Computed density of states near the Fermi level and mean nearest-neighbour distance for crystals of the Cu3Au type that contain silver

Here are 10 crystals of the Cu3Au type that contain silver, each with its density of states near the Fermi level and mean nearest-neighbour distance. The numbers come from calculations with r2SCAN, run in GPAW.

```
crystal  DOS within 0.2 eV of the Fermi level (states/eV per atom)  mean nearest-neighbour distance (Å)
V3Ag                                                         1.659                                 2.73
AgPt3                                                        0.883                                 2.81
AgW3                                                         0.507                                 2.83
Al3Ag                                                        0.322                                 2.86
Ag3Pt                                                        0.256                                 2.87
MnAg3                                                        0.383                                 2.90
Ag3Au                                                        0.258                                 2.91
MgAg3                                                        0.277                                 2.92
AgAu3                                                        0.262                                 2.92
InAg3                                                        0.286                                 2.96
```

In most cases, the crystals with the higher density of states near the Fermi level show the smaller mean nearest-neighbour distance. Compare InAg3 with Ag3Pt. The density of states near the Fermi level is 0.286 states/eV per atom for InAg3 and 0.256 states/eV per atom for Ag3Pt. The mean nearest-neighbour distance is 2.96 Å for InAg3 and 2.87 Å for Ag3Pt. So InAg3 has the higher density of states near the Fermi level but the larger mean nearest-neighbour distance. InAg3 has the largest mean nearest-neighbour distance in the table. The smallest belongs to V3Ag.